Calculated mean nearest-neighbour distance, density and Fermi velocity of crystals of two elements

For 9 crystals of two elements, the mean nearest-neighbour distance, density and Fermi velocity were calculated with RPBE, using GPAW, and are given below. The mean atomic mass was obtained from the formula of each crystal, not from the calculations.

| crystal | mean nearest-neighbour distance (Å) | density (g/cm³) | mean atomic mass (u) | mean Fermi velocity (×10⁵ m/s) |
|---|---|---|---|---|
| FeSi2 (P4/mmm) | 2.36 | 4.8 | 37.34 | 2.3 |
| Al3Co (P4/mmm) | 2.57 | 4.0 | 34.97 | 5.7 |
| Al2Rh (P4/mmm) | 2.57 | 5.0 | 52.29 | 7.1 |
| Fe3Pt (Cu3Au type) | 2.67 | 11.1 | 90.65 | 2.8 |
| IrMo (WC type) | 2.76 | 15.8 | 144.09 | 5.5 |
| LiAl (Fd-3m) | 2.78 | 1.7 | 16.96 | 5.4 |
| PtSn (NiAs type) | 2.78 | 12.3 | 156.90 | 9.1 |
| PtBi (NiAs type) | 2.87 | 13.9 | 202.03 | 8.4 |
| AlSb (P4/mmm) | 3.10 | 5.4 | 74.37 | 12.5 |

- The calculated Fermi velocity was highest for AlSb (12.5 ×10⁵ m/s) and lowest for FeSi2 (2.3 ×10⁵ m/s).
- In most cases, a larger mean nearest-neighbour distance went with a higher Fermi velocity.
- The tendency did not hold for LiAl and Al2Rh. LiAl had a mean nearest-neighbour distance of 2.78 Å and a Fermi velocity of 5.4 ×10⁵ m/s, while Al2Rh had 2.57 Å and 7.1 ×10⁵ m/s, so the larger mean nearest-neighbour distance came with the lower Fermi velocity.